Table of maximum atomic spin moment, formation energy and volume per atom for crystals of space group R-3m that contain nickel

For 9 crystals of space group R-3m that contain nickel, we calculated the maximum atomic spin moment, formation energy and volume per atom with PBE in VASP, and the results are gathered in the table below.

| crystal | max. spin moment of an atom (μB) | formation energy (eV/atom) | volume per atom (Å³) |
|---|---|---|---|
| LiNi6Si4 | 0.0 | -0.493 | 11.61 |
| ZrTi2Ni9 | 0.0 | -0.463 | 12.15 |
| Mn6NiGe4 | 2.4 | -0.019 | 13.46 |
| Ca3Ni6PtB2 | 0.0 | -0.478 | 13.85 |
| Ca3Mg2Ni13 | 0.4 | -0.171 | 14.04 |
| Ca3Fe6NiB2 | 2.1 | -0.018 | 14.14 |
| Ta2Nb4Mn6Ni | 0.0 | -0.124 | 14.20 |
| Rb4In2Ni7 | 0.7 | 0.419 | 24.67 |
| K4NiAu6Ge2 | 0.0 | -0.294 | 26.37 |

The formation energy ranges from -0.493 eV/atom for LiNi6Si4 up to 0.419 eV/atom for Rb4In2Ni7. Crystals with a higher formation energy mostly have a larger maximum atomic spin moment as well, although this is a tendency rather than a strict rule. Compare Rb4In2Ni7 with Mn6NiGe4. Although the formation energy of Rb4In2Ni7 (0.419 eV/atom) is higher than that of Mn6NiGe4 (-0.019 eV/atom), the maximum atomic spin moment of Rb4In2Ni7 (0.7 μB) is smaller than that of Mn6NiGe4 (2.4 μB). Calculations of this kind do not tell us whether all of these crystals can actually be made. Some of them exist only on paper.